Formation energy, density and mean nearest-neighbour distance of crystals of four elements

We take 11 crystals of four elements and compare their formation energy, density and mean nearest-neighbour distance, calculated with SevenNet-l3i5 using SevenNet. Mean atomic mass is read off the composition, so it is not a result of the runs.

```
crystal,structure,mean atomic mass (u),formation energy (eV/atom),density (g/cm³),mean nearest-neighbour distance (Å)
Ga2In2SbN3,P1,66.61,0.086,5.910,2.1002
LiZrNbAu,Pmm2,97.01,-0.003,8.791,2.7382
GaIn3Te3Se,Immm,109.49,-0.298,6.302,2.9925
AlGa4As4P,I-4m2,63.65,-0.394,4.577,2.4545
HfNi3PtSi,P3m1,96.29,-0.524,11.772,2.4169
Na3Bi2PS6,P-3m1,59.19,-0.585,4.348,2.7841
YGa3Cu4O8,C2/m,42.52,-1.531,5.703,1.9059
Al2CdSnO6,P-6m2,38.11,-1.572,4.993,2.0111
Li2AlGaO4,C2/m,21.82,-2.337,4.133,1.9969
Ba3TiNb2O9,P-3m1,52.64,-2.876,6.263,2.2241
ZrHf2TiO8,C222,52.01,-3.359,6.293,2.0205
```

On the whole, the crystals with a larger mean nearest-neighbour distance are also the ones with a higher mean atomic mass. Take Na3Bi2PS6 and HfNi3PtSi: the mean nearest-neighbour distance is larger for Na3Bi2PS6 (2.7841 Å against 2.4169 Å), but the mean atomic mass is lower (59.19 u against 96.29 u).